Overview of single layers with calculated mean nearest-neighbour distance, electron affinity and ionisation energy

The values in this table come from WC calculations in SIESTA 5.4.2 and cover the mean nearest-neighbour distance, electron affinity and ionisation energy of 13 single layers.

| crystal | mean nearest-neighbour distance (Å) | electron affinity (eV) | ionisation energy (eV) |
|---|---|---|---|
| MgO | 1.999 | 1.21 | 4.6 |
| HfSe2 | 2.665 | 5.04 | 5.6 |
| TaNbWS6 | 2.439 | 5.79 | 5.8 |
| GeBiSbTe4 | 2.987 | 4.14 | 5.0 |
| BiSb5Te9 | 3.038 | 4.28 | 5.0 |
| Pt2SnS6 | 2.419 | 4.48 | 6.5 |
| BiSbTeSe2 | 2.920 | 4.91 | 5.8 |
| ZrHf2Se6 | 2.672 | 5.16 | 5.7 |
| BSb | 2.158 | 4.15 | 4.6 |
| HgPbBr4 | 2.869 | 4.53 | 6.8 |
| ZrSnS4 | 2.564 | 6.34 | 6.4 |
| PbSe | 2.829 | 3.22 | 4.5 |
| NiO2 | 1.868 | 6.89 | 8.1 |

The largest electron affinity belongs to NiO2 (6.89 eV), the smallest to MgO (1.21 eV). A larger electron affinity tends to go with a higher ionisation energy in this table. ZrHf2Se6 departs from this tendency: its electron affinity is larger than that of Pt2SnS6 (5.16 eV against 4.48 eV), yet its ionisation energy is lower (5.7 eV against 6.5 eV). TaNbWS6 and HgPbBr4 also depart from the tendency: TaNbWS6 has the larger electron affinity (5.79 eV against 4.53 eV), yet its ionisation energy is lower (5.8 eV against 6.8 eV).